What follows is a table of maximum atomic spin moment and density of states near the Fermi level for 10 crystals that contain niobium, computed with PBEsol in SIESTA. The structures were not relaxed with the same method. That step had been done with PBE beforehand.

| crystal | max. spin moment of an atom (μB) | DOS within 0.2 eV of the Fermi level (states/eV per atom) |
|---|---|---|
| TiNbN2 (P-6m2) | 0.000 | 0.6 |
| Ti2NbPbO6 (P4/mmm) | 0.001 | 0.9 |
| NbCo2 (cubic Laves) | 0.003 | 1.7 |
| HfTiNbO6 (Imm2) | 0.404 | 0.7 |
| Nb2VCN2 (P-3m1) | 0.676 | 0.6 |
| NbCrN2 (P-6m2) | 0.689 | 0.6 |
| Nb4VN5 (I4/mmm) | 1.198 | 0.5 |
| NbVO4 (I-4m2) | 1.676 | 0.5 |
| NbFePb2O6 (P4/mmm) | 3.493 | 0.2 |
| NbMnBi2 (P-3m1) | 3.796 | 0.5 |

The maximum atomic spin moment is largest for NbMnBi2 (3.796 μB) and smallest for TiNbN2 (0.000 μB). The maximum atomic spin moment and the density of states near the Fermi level mostly move in opposite directions here, with a larger maximum atomic spin moment usually meaning a lower density of states near the Fermi level. The tendency does not hold for NbCo2 and TiNbN2. Although NbCo2 has a larger maximum atomic spin moment (0.003 μB against 0.000 μB), its density of states near the Fermi level (1.7 states/eV per atom) is higher than that of TiNbN2 (0.6 states/eV per atom). Averaged over the 3 crystals that contain titanium, the maximum atomic spin moment is 0.135 μB. For the remaining crystals the mean is 1.647 μB.